For this sheet I ran MACE-MPA-0 calculations in MACE on 8 crystals that contain sulfur. The table gives the resulting shear modulus, formation energy and bulk modulus.

| crystal | shear modulus (GPa) | formation energy (eV/atom) | bulk modulus (GPa) |
|---|---|---|---|
| ZnSiS3 (R3c) | 11.72 | −0.3771 | 56.60 |
| Pb4Te2SeS (P4/mmm) | 20.50 | −0.4397 | 40.12 |
| NaCu4SO3 (P3m1) | 17.23 | −0.5298 | 67.10 |
| MgZn5TeSe3S2 (Pm) | 21.90 | −0.7590 | 51.10 |
| ZnS (P6_3mc) | 30.90 | −0.8164 | 70.05 |
| TiSnS2O2 (Cmmm) | 46.99 | −1.3852 | 84.20 |
| Hf4TeS7 (R3m) | 23.06 | −1.4711 | 38.31 |
| LaS (rock salt) | 39.33 | −2.1797 | 81.30 |

Among these crystals, the shear modulus of TiSnS2O2 is highest, at 46.99 GPa, while that of ZnSiS3 is lowest, at 11.72 GPa. The formation energy and the shear modulus tend to move in opposite directions: where the formation energy is higher, the shear modulus is mostly lower. Not every pair follows this. For Pb4Te2SeS the formation energy is −0.4397 eV/atom and for NaCu4SO3 it is −0.5298 eV/atom, so Pb4Te2SeS has the higher formation energy, yet the shear modulus of Pb4Te2SeS, 20.50 GPa, is higher than that of NaCu4SO3, 17.23 GPa.